The table below lists mean nearest-neighbour distance and surface energy for 9 films that contain phosphorus, all calculated with SevenNet-l3i5 in SevenNet.

| crystal | crystal structure | film | mean nearest-neighbour distance (Å) | surface energy (J/m²) |
|---|---|---|---|---|
| LaNi2P2(100) | I4/mmm | 4.0 Å | 2.298 | 0.98 |
| GaIn4As4P(11-20) | R3m | 8.4 Å | 2.574 | 0.45 |
| Ga3InAs2P2(010) | Cm | 8.0 Å | 2.406 | 0.59 |
| MnP(001) | Pnma | 5.9 Å | 2.202 | 1.61 |
| GaPO4(100) | I-4 | 9.9 Å | 1.594 | 0.84 |
| In2PN(110) | Pmc2_1 | 16.6 Å | 2.253 | 0.56 |
| ZnPbPF(100) | P4/nmm | 5.9 Å | 2.406 | 0.43 |
| AlInAsP(11-20) | R3m | 4.1 Å | 2.415 | 0.47 |
| ScPO4(110) | I4_1/amd | 7.0 Å | 1.655 | 0.79 |

In most cases, a crystal whose surface energy is higher has a smaller mean nearest-neighbour distance. Compared with ScPO4(110), LaNi2P2(100) has a higher surface energy, 0.98 J/m² against 0.79 J/m². Even so, its mean nearest-neighbour distance of 2.298 Å is larger than that of ScPO4(110), 1.655 Å. Among the 4 crystals that contain indium, the surface energy averages 0.52 J/m². The remaining crystals average 0.93 J/m². Of the crystals listed, MnP(001) has the highest surface energy, 1.61 J/m², and ZnPbPF(100) the lowest, 0.43 J/m².